# Lattice parameter c and minimum direct gap of crystals of space group Immm

The table collects optB88-vdW results from CP2K for the lattice parameter c and minimum direct gap of 13 crystals of space group Immm.

| crystal | c (Å) | minimum direct gap (eV) |
|---|---|---|
| YGa2N3 | 9.39 | 0.7 |
| AlIn2N3 | 9.68 | 0.8 |
| AlGa2N3 | 8.97 | 1.0 |
| K2PdSe2 | 9.65 | 1.2 |
| Y2AlN3 | 9.81 | 1.2 |
| K2PdS2 | 9.32 | 1.5 |
| K2PdO2 | 8.50 | 1.6 |
| Sc2AlN3 | 9.21 | 1.7 |
| YAl2N3 | 9.21 | 2.0 |
| Hf3GeO8 | 6.71 | 2.1 |
| Hf3TiO8 | 6.75 | 2.5 |
| Hf3SnO8 | 6.85 | 2.5 |
| Hf3SiO8 | 6.63 | 2.8 |

Of all crystals listed, Hf3SiO8 shows the largest minimum direct gap, at 2.8 eV, while YGa2N3 shows the smallest, at 0.7 eV. The data show a broad trend in which the lattice parameter c is smaller where the minimum direct gap is larger. The tendency does not hold for Y2AlN3 and YGa2N3. With a minimum direct gap of 1.2 eV, Y2AlN3 exceeds YGa2N3 (0.7 eV) in this respect, but its lattice parameter c of 9.81 Å is larger than that of YGa2N3, which is 9.39 Å. The comparison of K2PdS2 with AlGa2N3 yields another exception. Here K2PdS2 shows the larger minimum direct gap, 1.5 eV against 1.0 eV, and nonetheless its lattice parameter c is larger, 9.32 Å against 8.97 Å. Separating the 4 crystals that contain hafnium from the rest gives mean values of minimum direct gap of 2.5 eV and 1.3 eV, respectively.